**Crystals of two elements: band gaps**

The values in the following table are the band gaps of 13 crystals of two elements. I obtained them from r2SCAN+rVV10 calculations carried out in the unnamed plane-wave code. Unlike the other columns, the mean atomic mass comes from the formula and not from any calculation.

```
crystal,structure,mean atomic mass (u),band gap (eV)
SnBr4,P2_1/c,88,2.9
ScRu,CsCl type,73,0.0
MnBr2,R-3m,72,2.5
Si3Mo5,I4/mcm,71,0.0
Rb2S,antifluorite,68,2.3
Sn2S3,Pnma,67,0.8
RbCl,CsCl type,60,5.8
Fe3Ge,Pm-3m,60,0.0
MoS2,R3m,53,1.1
SnO2,Pa-3,50,1.6
ZnS,R3m,49,2.7
ZrS3,P2_1/m,47,1.4
CrB2,AlB2 type,25,0.0
```

The band gap does not follow the mean atomic mass in any clear way here.